Computed density of states near the Fermi level and formation energy of crystals that contain silver

This table collects calculated density of states near the Fermi level and formation energy for 12 crystals that contain silver. The method throughout is LDA, and the program is GPAW.

| crystal | DOS within 0.2 eV of the Fermi level (states/eV per atom) | formation energy (eV/atom) |
|---|---|---|
| BaAgAs (P-6m2) | 0.230 | −0.790 |
| Al4Ni2AgRh (P4/mmm) | 0.423 | −0.579 |
| Al4Ni2AgIr (P4/mmm) | 0.419 | −0.541 |
| AgAuPd4Sn4 (Pm) | 0.340 | −0.403 |
| AgAuSn2 (P-3m1) | 0.347 | −0.146 |
| Ag3Au3Sn2 (Pmm2) | 0.268 | −0.083 |
| Ag3Au (Cu3Au type) | 0.258 | −0.052 |
| CuAgSn (I4/mmm) | 0.310 | 0.016 |
| Ni3Ag3Sn2 (Pmm2) | 0.572 | 0.030 |
| NbCo2Ag (Heusler) | 0.428 | 0.055 |
| CuAg2Sn (Heusler) | 0.211 | 0.099 |
| CoAg (NiAs type) | 1.209 | 0.470 |

The highest formation energy in the table belongs to CoAg (0.470 eV/atom). The lowest formation energy belongs to BaAgAs (−0.790 eV/atom). Knowing the density of states near the Fermi level of a crystal here tells one little about its formation energy. Al4Ni2AgRh and NbCo2Ag have nearly the same density of states near the Fermi level (0.423 states/eV per atom and 0.428 states/eV per atom), but clearly different formation energies: −0.579 eV/atom and 0.055 eV/atom.